### Calculated mean nearest-neighbour distance and density of states near the Fermi level of sheets that contain sulfur

Calculations with PBEsol in CP2K 2026.2 give the mean nearest-neighbour distance and density of states near the Fermi level of the 14 sheets that contain sulfur listed below.

| crystal | mean nearest-neighbour distance (Å) | DOS within 0.2 eV of the Fermi level (states/eV per atom) |
|---|---|---|
| NbTeS | 2.58 | 1.1 |
| PbTeS | 2.90 | 0.9 |
| VMoSeS3 | 2.37 | 0.6 |
| NbMoSeS3 | 2.44 | 0.6 |
| HfWSeS3 | 2.46 | 0.5 |
| FeS | 2.15 | 0.5 |
| TiMoSe2S2 | 2.45 | 0.5 |
| ReWS4 | 2.38 | 0.5 |
| ReWSeS3 | 2.41 | 0.5 |
| NbSnS4 | 2.47 | 0.4 |
| In6Te6Se2S | 2.82 | 0.3 |
| Re2SeS3 | 2.40 | 0.2 |
| ReSnS4 | 2.42 | 0.2 |
| Al2Ge2S5 | 2.51 | 0.0 |

Of all entries, PbTeS shows the largest mean nearest-neighbour distance and FeS the smallest mean nearest-neighbour distance. In this table, the density of states near the Fermi level and the mean nearest-neighbour distance show no clear relation.